Values of ionisation energy, minimum direct gap and electron affinity in a set of films that contain tellurium

The table lists the ionisation energy, minimum direct gap and electron affinity of 9 films that contain tellurium, calculated with HSEsol in VASP 6.6.1. Crystal structures were taken from earlier PBEsol relaxations.

| crystal | crystal structure | film | ionisation energy (eV) | minimum direct gap (eV) | electron affinity (eV) |
|---|---|---|---|---|---|
| TaAlTeO3(001) | – | 10 Å, Te at the surface | 4.7 | 0.64 | 4.140 |
| SnPbTeSe(11-20) | R3m | 6.6 Å | 4.7 | 0.90 | 4.024 |
| Ge2BiSbTe5(010) | Cm | 12.1 Å | 5.0 | 0.98 | 4.009 |
| Cd3TeSe2(11-20) | P3m1 | 8.8 Å | 6.1 | 2.12 | 4.014 |
| RbIn3Au2Te6(101) | – | 8 Å, Au at the surface | 5.8 | 2.03 | 3.943 |
| Zn2TeSe(11-20) | P3m1 | 10.3 Å | 5.9 | 2.55 | 3.398 |
| Bi4Te3(11-20) | R-3m | 8.9 Å | 4.4 | 0.52 | 4.061 |
| Pb3Te2Se(10-10) | P-3m1 | 15.5 Å | 4.9 | 0.91 | 4.020 |
| Ge5Te2Se2S(010) | Cm | 8.0 Å | 5.1 | 1.20 | 3.981 |

The minimum direct gap is usually smaller where the electron affinity is larger. The trend does not hold for Cd3TeSe2(11-20) and Ge5Te2Se2S(010), among others: Cd3TeSe2(11-20) has the larger electron affinity of the two (4.014 eV against 3.981 eV) but a larger minimum direct gap (2.12 eV against 1.20 eV). Cd3TeSe2(11-20) and Pb3Te2Se(10-10) have nearly the same electron affinity, 4.014 eV and 4.020 eV, but their minimum direct gap differs clearly, 2.12 eV against 0.91 eV. Zn2TeSe(11-20) sits at the bottom of the electron affinity range with 3.398 eV, and TaAlTeO3(001) at the top with 4.140 eV.